**Calculated volume per atom, density and maximum atomic spin moment of crystals of space group R-3m**

The table lists the volume per atom, density and maximum atomic spin moment of 7 crystals of space group R-3m, calculated with r2SCAN+rVV10 in VASP 6.6.1.

| crystal | volume per atom (Å³) | density (g/cm³) | max. spin moment of an atom (μB) |
|---|---|---|---|
| Li3VNi3O8 | 9.0 | 4.63 | 1.147 |
| Li3Ni3RuO8 | 9.2 | 5.10 | 1.203 |
| FeNi3 | 10.8 | 8.94 | 2.841 |
| Lu2Al3Fe | 18.2 | 7.41 | 2.668 |
| Y2Al3Fe | 19.3 | 4.52 | 2.781 |
| CoCl2 | 20.4 | 3.53 | 2.624 |
| FeCl2 | 20.6 | 3.41 | 3.610 |

Across the table, a larger maximum atomic spin moment and a larger volume per atom generally occur together. Compared with CoCl2, FeNi3 has a larger maximum atomic spin moment (2.841 μB versus 2.624 μB) and yet a smaller volume per atom (10.8 Å³ versus 20.4 Å³). The volume per atom is largest for FeCl2, at 20.6 Å³, and smallest for Li3VNi3O8, at 9.0 Å³. For the 3 crystals that contain nickel, the mean volume per atom comes to 9.7 Å³. The other crystals average 19.6 Å³.